We calculated the band gap, ionisation energy and electron affinity for 12 films that contain sulfur and collected the results in the table below. The method was HISS, and the program was the unnamed code. As a first step, done beforehand, the crystal structures had been relaxed with HSE06.

```
crystal	crystal structure	film	band gap (eV)	ionisation energy (eV)	electron affinity (eV)
Bi2SO2(001)	Pnnm	7.6 Å	2.762	5.7	2.911
Cd2SeS(110)	I-42d	4.2 Å	3.283	6.7	3.467
Cd3Hg2SeS4(100)	I-4m2	8.3 Å	2.122	6.4	4.276
ZnAlPS(11-20)	R3m	17.2 Å	3.002	6.6	3.632
Zn2Cd2SeS3(11-20)	R3m	6.0 Å	3.273	6.8	3.497
Sc2TeS2(010)	Immm	12.6 Å	2.315	6.1	3.791
BaTiS4(001)	C2/c	8.3 Å	2.742	6.1	3.328
Mg2CdSeS2(100)	Cmc2_1	12.3 Å	4.017	7.2	3.157
GaAg2BS4(100)	I-4	13.7 Å	2.630	6.7	4.054
Ag2GeTeS2(010)	Imm2	5.9 Å	1.608	5.8	4.230
SrS3(100)	Aea2	6.7 Å	2.747	5.7	2.919
CdHg2Se2S(100)	Cmc2_1	6.4 Å	2.628	6.7	4.039
```

Looking down the electron affinity column, we found the largest value for Cd3Hg2SeS4(100) (4.276 eV) and the smallest for Bi2SO2(001) (2.911 eV). When we sorted the crystals by electron affinity, the band gap mostly went the other way: where the electron affinity was larger, the band gap was usually smaller. The trend breaks for Cd2SeS(110) and Bi2SO2(001). Although the electron affinity of Cd2SeS(110) is larger (3.467 eV, compared with 2.911 eV for Bi2SO2(001)), the band gap of Cd2SeS(110) is larger (3.283 eV, compared with 2.762 eV).